Here are 11 crystals that contain oxygen, each with its effective electron mass, band gap and density. None of these numbers is measured. They come from r2SCAN calculations that I ran in the unnamed plane-wave code.

| crystal | structure | electron mass (mₑ) | band gap (eV) | density (g/cm³) |
|---|---|---|---|---|
| Li2TaPO6 | R-3 | 1.3 | 4.18 | 6.026 |
| GaCuSiO4 | Cc | 1.1 | 0.94 | 4.749 |
| Ti2Pb3O7 | I4/mmm | 0.7 | 1.82 | 8.628 |
| AlGaCu2O4 | P2/m | 0.6 | 1.79 | 5.745 |
| LiHf2BiO6 | P4/mmm | 0.5 | 2.45 | 8.201 |
| In2Sn3O6 | I4/mmm | 0.4 | 0.40 | 6.608 |
| Sn3O4 | P4_2/mbc | 0.3 | 1.85 | 5.954 |
| ZnAl3GaCdO8 | R3m | 0.3 | 3.54 | 5.307 |
| Sn2PbO4 | P4_2/mbc | 0.3 | 0.43 | 6.727 |
| HfSn3O8 | P-42m | 0.3 | 2.48 | 8.098 |
| GaInCdO4 | R3m | 0.2 | 1.23 | 6.728 |

There is no obvious pattern connecting the band gap with the effective electron mass in this set. The largest band gap in the table belongs to Li2TaPO6, at 4.18 eV, and the smallest to In2Sn3O6, at 0.40 eV. A calculation of this kind cannot settle whether every crystal here can be made, and a few of them exist only on paper.